### Point defects in crystals that contain platinum compared by distance to the site's neighbours and change in volume per atom

Below are distance to the site's neighbours and change in volume per atom for 13 point defects in crystals that contain platinum. All numbers come from PBE+D3(BJ) calculations run in the unnamed code.

```
crystal     crystal structure                                                                defect  mean distance to neighbours (Å)  change in volume (%)
PtSnSe3S                 P3m1                                             P-doped, cell of 24 atoms                            2.388                −2.198
PtTeSe                   P3m1                                                               16.7% P                            2.452                −1.671
Pt2TeSeS2                  Pm                                                                25% As                            2.511                −1.567
TaPt3Se6S2                 Pm                                             P-doped, cell of 36 atoms                            2.436                −1.473
PtTe2               CdI2 type                                            As-doped, cell of 27 atoms                            2.591                −1.436
PtSe2               CdI2 type                                             P-doped, cell of 27 atoms                            2.417                −1.151
PtSnS4                  P-3m1    Sb-doped, +2% biaxial strain in the (0001) plane, cell of 24 atoms                            2.642                −0.195
TiPtS4                  P-3m1                                            In-doped, cell of 24 atoms                            2.585                 0.637
Pt2Se3S                  P3m1                                                              8.33% Sb                            2.638                 1.072
PtS2                CdI2 type  Cl-doped, −0.8% biaxial strain in the (0001) plane, cell of 27 atoms                            2.558                 1.408
TiPtSe4                 P-3m1                                            Sb-doped, cell of 36 atoms                            2.677                 2.277
Pt3Se4S2                 C2/m                                            Bi-doped, cell of 27 atoms                            2.714                 2.781
PtSeS                    C2/m                                                              12.5% Sb                            2.652                 3.606
```

Broadly, where the distance to the site's neighbours is larger, the change in volume per atom is larger too. Pt2TeSeS2 with 25% As and P-doped PtSe2 go against this: Pt2TeSeS2 with 25% As has the larger distance to the site's neighbours (2.511 Å against 2.417 Å), yet its change in volume per atom is smaller, −1.567 % against −1.151 %.

Compare Sb-doped PtSnS4 with Cl-doped PtS2 as well. The distance to the site's neighbours of Sb-doped PtSnS4 is larger (2.642 Å vs 2.558 Å), while the change in volume per atom of Sb-doped PtSnS4 is smaller (−0.195 % vs 1.408 %). At 3.606 %, the change in volume per atom of PtSeS with 12.5% Sb is the largest in the set, while P-doped PtSnSe3S sits at the bottom with −2.198 %. The distance to the site's neighbours hardly separates Sb-doped PtSnS4 (2.642 Å) from PtSeS with 12.5% Sb (2.652 Å), yet the change in volume per atom does: −0.195 % against 3.606 %. The 3 crystals that contain tellurium have a mean change in volume per atom of −1.558 %. The others average 0.676 %.